### Overview of the calculated density and mean nearest-neighbour distance of crystals that contain silver

The density and mean nearest-neighbour distance reported here for 14 crystals that contain silver are calculated values. They were obtained with ABINIT, using PBEsol. The mean atomic mass depends only on the chemical formula and is therefore not a result of the calculations.

| crystal | density (g/cm³) | mean atomic mass (u) | mean nearest-neighbour distance (Å) |
|---|---|---|---|
| GaAgO2 (R-3m) | 7.3 | 52.40 | 2.0167 |
| ScAgO2 (R-3m) | 5.7 | 46.21 | 2.0649 |
| AgO (P4_2/mmc) | 7.2 | 61.93 | 2.1193 |
| ZnAg2SnS4 (I-42m) | 4.9 | 66.01 | 2.3909 |
| In2CuAgSe4 (I-4) | 5.8 | 89.62 | 2.4779 |
| GaAgTe2 (I-42d) | 6.0 | 108.20 | 2.6667 |
| GaAgPtRu (F-43m) | 13.4 | 118.44 | 2.6716 |
| Mg4AgPd3Sb4 (P-43m) | 6.7 | 84.28 | 2.7262 |
| CuAgPdSn (F-43m) | 10.4 | 99.14 | 2.7436 |
| TiAgPt2 (P4/mmm) | 14.8 | 136.47 | 2.7674 |
| Mg2AgAuSb2 (P-4m2) | 7.3 | 99.50 | 2.7751 |
| AgBr (rock salt) | 6.8 | 93.89 | 2.8372 |
| Ag4IBr3 (Pm-3m) | 6.9 | 99.76 | 2.8835 |
| Cs2YAgI6 (Fm-3m) | 4.8 | 122.40 | 3.2083 |

The mean nearest-neighbour distance is largest for Cs2YAgI6 (3.2083 Å) and smallest for GaAgO2 (2.0167 Å). In general, a higher mean atomic mass is accompanied by a larger mean nearest-neighbour distance. Counter to this tendency, the mean nearest-neighbour distance of GaAgPtRu (2.6716 Å) is smaller than that of AgBr (2.8372 Å), even though the mean atomic mass of GaAgPtRu is higher (118.44 u vs 93.89 u).

Calculations of this kind do not show whether all of these crystals can be made, and some of them exist only on paper.